This entry records maximum zone-centre phonon frequency without LO shift, mean nearest-neighbour distance and density for 16 crystals of space group Cm. None of the values are measured: each comes from a PET-MAD-S 1.6 calculation in UPET 0.3.1.

```json
[
  {"crystal": "Sn2Bi2Te4Se", "max. phonon at Γ, no LO shift (cm⁻¹)": 138.68, "mean nearest-neighbour distance (Å)": 2.9642, "density (g/cm³)": 6.64},
  {"crystal": "Pd2GeBi", "max. phonon at Γ, no LO shift (cm⁻¹)": 193.55, "mean nearest-neighbour distance (Å)": 2.5750, "density (g/cm³)": 10.54},
  {"crystal": "GaIn2Sb2As", "max. phonon at Γ, no LO shift (cm⁻¹)": 236.98, "mean nearest-neighbour distance (Å)": 2.5947, "density (g/cm³)": 5.59},
  {"crystal": "Zn3Te2S", "max. phonon at Γ, no LO shift (cm⁻¹)": 283.39, "mean nearest-neighbour distance (Å)": 2.4642, "density (g/cm³)": 5.29},
  {"crystal": "LiPSe2", "max. phonon at Γ, no LO shift (cm⁻¹)": 400.95, "mean nearest-neighbour distance (Å)": 2.3523, "density (g/cm³)": 3.95},
  {"crystal": "VW2Si3Ge3", "max. phonon at Γ, no LO shift (cm⁻¹)": 418.26, "mean nearest-neighbour distance (Å)": 2.5880, "density (g/cm³)": 9.56},
  {"crystal": "Zr2HfTiSi8", "max. phonon at Γ, no LO shift (cm⁻¹)": 450.59, "mean nearest-neighbour distance (Å)": 2.5344, "density (g/cm³)": 5.49},
  {"crystal": "Al2Ga5InP8", "max. phonon at Γ, no LO shift (cm⁻¹)": 452.81, "mean nearest-neighbour distance (Å)": 2.3709, "density (g/cm³)": 3.78},
  {"crystal": "GaInSbN", "max. phonon at Γ, no LO shift (cm⁻¹)": 559.26, "mean nearest-neighbour distance (Å)": 2.0170, "density (g/cm³)": 6.58},
  {"crystal": "AlGa4Sb4N", "max. phonon at Γ, no LO shift (cm⁻¹)": 570.13, "mean nearest-neighbour distance (Å)": 2.3853, "density (g/cm³)": 5.43},
  {"crystal": "Si10GeC", "max. phonon at Γ, no LO shift (cm⁻¹)": 669.81, "mean nearest-neighbour distance (Å)": 2.2082, "density (g/cm³)": 2.72},
  {"crystal": "Si3Ge5C2", "max. phonon at Γ, no LO shift (cm⁻¹)": 679.32, "mean nearest-neighbour distance (Å)": 2.1295, "density (g/cm³)": 4.62},
  {"crystal": "YGa2N3", "max. phonon at Γ, no LO shift (cm⁻¹)": 699.11, "mean nearest-neighbour distance (Å)": 1.9906, "density (g/cm³)": 5.54},
  {"crystal": "Ti5WC3", "max. phonon at Γ, no LO shift (cm⁻¹)": 704.57, "mean nearest-neighbour distance (Å)": 2.0922, "density (g/cm³)": 6.55},
  {"crystal": "Al3Ga2BN6", "max. phonon at Γ, no LO shift (cm⁻¹)": 893.75, "mean nearest-neighbour distance (Å)": 1.7926, "density (g/cm³)": 4.39},
  {"crystal": "Al4GaBN6", "max. phonon at Γ, no LO shift (cm⁻¹)": 903.23, "mean nearest-neighbour distance (Å)": 1.7877, "density (g/cm³)": 3.85}
]
```

Maximum zone-centre phonon frequency without LO shift runs from 138.68 cm⁻¹ for Sn2Bi2Te4Se up to 903.23 cm⁻¹ for Al4GaBN6. By and large, the mean nearest-neighbour distance falls as the maximum zone-centre phonon frequency without LO shift rises. Crystals whose maximum zone-centre phonon frequency without LO shift is higher tend to have a mean nearest-neighbour distance that is smaller. It does not hold for VW2Si3Ge3 against Zn3Te2S: maximum zone-centre phonon frequency without LO shift 418.26 cm⁻¹ against 283.39 cm⁻¹, but mean nearest-neighbour distance 2.5880 Å against 2.4642 Å, so the mean nearest-neighbour distance of VW2Si3Ge3 is larger.